Below are 8 point defects in crystals that contain germanium. Their outward shift of the neighbours, defect formation energy and maximum shift of a host atom were computed at the PET-MAD-S 1.6 level with UPET 0.3.1.

```
crystal   crystal structure                                                     defect  mean outward shift of neighbours (Å)  defect formation energy (eV)  max. shift of a host atom (Å)
Ge7C                   P3m1                                C vacancy, cell of 31 atoms                                 −0.22                        −1.359                          1.431
Si7Ge3                  R3m          Ge-on-Si antisite (site 2 of 7), cell of 40 atoms                                  0.04                        −0.030                          0.040
SiGe7                  C2/m          Si-on-Ge antisite (site 5 of 5), cell of 32 atoms                                 −0.04                        −0.007                          0.045
Si4Ge5Sn               Imm2          Sn-on-Ge antisite (site 2 of 5), cell of 30 atoms                                  0.13                         0.385                          0.132
SnGeSiC              P6_3mc                        Sn-on-Si antisite, cell of 32 atoms                                  0.19                         1.356                          0.191
Mo2SiGe3             Pmc2_1                               Si vacancy, cell of 23 atoms                                 −0.05                         2.244                          0.245
Si4GeC3                  Pm  C-on-Si antisite (next to 3 C and 1 Ge), cell of 32 atoms                                 −0.22                         3.034                          1.154
Si2Ge                    Pm                 Ge vacancy (site 4 of 4), cell of 23 atoms                                 −0.16                         3.650                          0.281
```

Next we compare the outward shift of the neighbours with the maximum shift of a host atom. Crystals with a larger outward shift of the neighbours mostly have a smaller maximum shift of a host atom. An exception to the trend: the Sn-on-Si antisite in SnGeSiC has a larger outward shift of the neighbours than the Ge-on-Si antisite in Si7Ge3 (0.19 Å against 0.04 Å), but a larger maximum shift of a host atom (0.191 Å against 0.040 Å).